These are calculated values, not measured ones: volume per atom and density for 9 crystals of four elements, computed with r2SCAN using VASP 6.6.1. The mean atomic mass is not a calculated result. It follows directly from the chemical formula.

\begin{tabular}{lrrr}
\hline
crystal & mean atomic mass (u) & volume per atom (Å³) & density (g/cm³) \\
\hline
Ba2InBiO6 (Fm-3m) & 69.45 & 15.22 & 7.575 \\
CdPb2Te2Se (I4/mmm) & 143.50 & 31.74 & 7.508 \\
Sr2SnPbO6 (P4/mmm) & 59.71 & 14.40 & 6.887 \\
MoSnPbO6 (P312) & 57.54 & 14.28 & 6.691 \\
In4B4Sb5As3 (Pmm2) & 83.51 & 23.82 & 5.820 \\
Sn4TeSeS2 (I-4m2) & 93.19 & 27.33 & 5.662 \\
Cd5Te3SeS (Pm) & 105.59 & 31.86 & 5.503 \\
ZnCu2PbS4 (I-4) & 65.99 & 20.63 & 5.312 \\
Ca2PH3O6 (P-62m) & 17.51 & 10.42 & 2.792 \\
\hline
\end{tabular}

The volume per atom ranges from 10.42 Å³ for Ca2PH3O6 up to 31.86 Å³ for Cd5Te3SeS. There is a tendency for the mean atomic mass to be higher where the volume per atom is larger.

The trend breaks for Cd5Te3SeS and CdPb2Te2Se. Although Cd5Te3SeS has the larger volume per atom of the two (31.86 Å³ and 31.74 Å³), its mean atomic mass is lower, at 105.59 u against 143.50 u. The mean volume per atom is 30.31 Å³ among the 3 crystals that contain selenium and 16.46 Å³ among the others.